For 13 crystals that contain selenium, the mean nearest-neighbour distance, density and band gap come from calculations with PBEsol in Quantum ESPRESSO. The table collects them.

| crystal | mean nearest-neighbour distance (Å) | density (g/cm³) | band gap (eV) |
|---|---|---|---|
| Mg6SeS5 (P31m) | 2.45 | 2.308 | 3.139 |
| Ca2SeO (P4/mmm) | 2.72 | 3.606 | 1.955 |
| Mg2PbTe2Se (Cm) | 2.72 | 4.896 | 1.175 |
| GeSnSe4 (I-4) | 2.40 | 4.933 | 1.136 |
| AlGaSe3 (Pmn2_1) | 2.37 | 4.285 | 0.542 |
| Zn3Cd5Se7S (R3m) | 2.52 | 5.465 | 0.505 |
| MnCdTeSe (R3m) | 2.62 | 5.351 | 0.327 |
| Mg2Hg4Te3Se3 (P3m1) | 2.68 | 6.546 | 0.000 |
| Cd4Hg4Te3Se4S (R3m) | 2.65 | 6.787 | 0.000 |
| Hg4Te3Se (I-42m) | 2.73 | 7.893 | 0.000 |
| Mn5Se8 (C2/m) | 2.41 | 6.497 | 0.000 |
| Al2GaIn5Se8 (C2) | 2.59 | 5.445 | 0.000 |
| MgPbSe2 (P4/mmm) | 2.92 | 6.475 | 0.000 |

Of the crystals in the table, 3 contain mercury. They average 0.000 eV in band gap. The remaining crystals average 0.878 eV. In general, a higher density goes with a smaller band gap. Compare Mg2PbTe2Se with AlGaSe3. The density is 4.896 g/cm³ for Mg2PbTe2Se and 4.285 g/cm³ for AlGaSe3. The band gap is 1.175 eV for Mg2PbTe2Se and 0.542 eV for AlGaSe3, so it is larger for the crystal with the higher density. Calculations of this kind do not tell us whether each crystal can be made. Some of them exist only on paper.